Comparing minimum direct gap, ionisation energy and electron affinity across single layers

Here we look at 8 single layers. For each one the table gives minimum direct gap, ionisation energy and electron affinity, calculated with HSE06@PBE using GPAW 26.7.0. A different method, PBE, was used to relax the structures first.

| crystal | minimum direct gap (eV) | ionisation energy (eV) | electron affinity (eV) |
|---|---|---|---|
| As2S3 | 1.9 | 6.01 | 4.3 |
| Au2HgSiS4 | 1.9 | 6.04 | 4.2 |
| Bi4Se3S3 | 2.0 | 6.19 | 4.3 |
| WMo2S6 | 2.3 | 6.04 | 3.8 |
| PbO2 | 2.5 | 9.33 | 7.0 |
| CdBr2 | 4.3 | 8.10 | 3.8 |
| SnO2 | 4.6 | 9.66 | 5.6 |
| CdCl2 | 5.2 | 9.01 | 3.8 |

The 4 crystals that contain sulfur have a mean minimum direct gap of 2.0 eV. For the rest, the mean is 4.2 eV. The ionisation energy and the minimum direct gap tend to move together. A crystal with a higher ionisation energy usually has a larger minimum direct gap as well. The tendency does not hold everywhere. Take Bi4Se3S3 and WMo2S6. The ionisation energy of Bi4Se3S3 is 6.19 eV and that of WMo2S6 is 6.04 eV, so Bi4Se3S3 has the higher ionisation energy. Even so, the minimum direct gap of Bi4Se3S3 is smaller than that of WMo2S6, 2.0 eV compared with 2.3 eV.